The distance to the site's neighbours, maximum atomic spin moment and change in volume per atom of lead-doped crystals, calculated

Listed below are 15 lead-doped crystals with their distance to the site's neighbours, maximum atomic spin moment and change in volume per atom. All values were calculated with PBE, using Quantum ESPRESSO.

| crystal | crystal structure | defect | mean distance to neighbours (Å) | max. spin moment of an atom (μB) | change in volume (%) |
|---|---|---|---|---|---|
| MnO2 | P4_2nm | Pb-doped, cell of 36 atoms | 2.110 | 2.32 | 4.4 |
| CaAlF5 | C2/c | Pb-doped, cell of 28 atoms | 2.238 | 0.17 | 7.3 |
| GaAlN2 | P3m1 | Pb-doped, cell of 36 atoms | 2.256 | 0.18 | 3.3 |
| AlGaO3 | R-3 | Pb-doped, cell of 40 atoms | 2.273 | 0.13 | 4.7 |
| AlGa2InO6 | R3 | Pb-doped, cell of 40 atoms | 2.331 | 0.14 | 1.6 |
| Al2GaInO6 | R3 | Pb-doped, cell of 40 atoms | 2.334 | 0.14 | 1.5 |
| CrAgO2 | R-3m | Pb-doped, cell of 28 atoms | 2.338 | 2.35 | 2.1 |
| AlIn3O6 | R3 | Pb-doped, cell of 40 atoms | 2.339 | 0.13 | 1.2 |
| LiNbO3 | R-3 | Pb-doped, cell of 40 atoms | 2.458 | 0.19 | 6.6 |
| YSc4N5 | Immm | Pb-doped, cell of 30 atoms | 2.484 | 0.14 | 2.6 |
| GaP | zinc blende | Pb-doped, cell of 32 atoms | 2.674 | 0.09 | 3.1 |
| Al3Ga3AsP5 | P1 | Pb-doped, cell of 36 atoms | 2.700 | 0.10 | 2.5 |
| AlInP2 | P-4m2 | Pb-doped, cell of 32 atoms | 2.715 | 0.09 | 1.4 |
| MnPtSb | half-Heusler | Pb-doped, cell of 24 atoms | 2.772 | 3.87 | 0.6 |
| Ba3ZrRu2O9 | P6_3/mmc | Pb-doped, cell of 30 atoms | 2.936 | 0.52 | −0.2 |

On the whole, the distance to the site's neighbours is smaller where the change in volume per atom is larger. Pb-doped GaP goes against this. Its change in volume per atom is larger than that of Pb-doped Al2GaInO6 (3.1 % against 1.5 %), yet its distance to the site's neighbours is larger (2.674 Å against 2.334 Å). Likewise for Pb-doped LiNbO3 and Pb-doped AlGa2InO6. The change in volume per atom of Pb-doped LiNbO3 is larger (6.6 % against 1.6 %), but its distance to the site's neighbours is larger (2.458 Å against 2.331 Å). Pb-doped Ba3ZrRu2O9 has the largest distance to the site's neighbours in the table, at 2.936 Å, and Pb-doped MnO2 the smallest, at 2.110 Å.